Listed here are 8 crystals of space group F-43m together with their net spin moments per atom, which were computed with r2SCAN using VASP. The crystal structures used here had been relaxed beforehand with PBEsol. The mean atomic mass listed in the table is not a result of the calculations but follows directly from the chemical formula.

```
crystal     mean atomic mass (u)  net moment per atom (μB)
SmScIr4                      161                       0.8
MnGaNiPt                      95                       1.1
SmScCo4                       72                       1.7
YNbFe4                        68                       1.1
SrCaTaFeO6                    46                       0.5
Ti4FeS8                       39                       0.2
Co5N8                         31                       0.2
Al4CdCuO8                     29                       0.1
```

- The net spin moment per atom ranges from 0.1 μB for Al4CdCuO8 up to 1.7 μB for SmScCo4.
- In general, a higher mean atomic mass goes along with a larger net spin moment per atom in this set.
- This is not without exceptions. SmScIr4, whose mean atomic mass of 161 u is higher than that of SmScCo4 (72 u), has a net spin moment per atom of 0.8 μB, which is smaller than the 1.7 μB of SmScCo4.

These results say nothing about whether each of the crystals can be made, and several exist only on paper.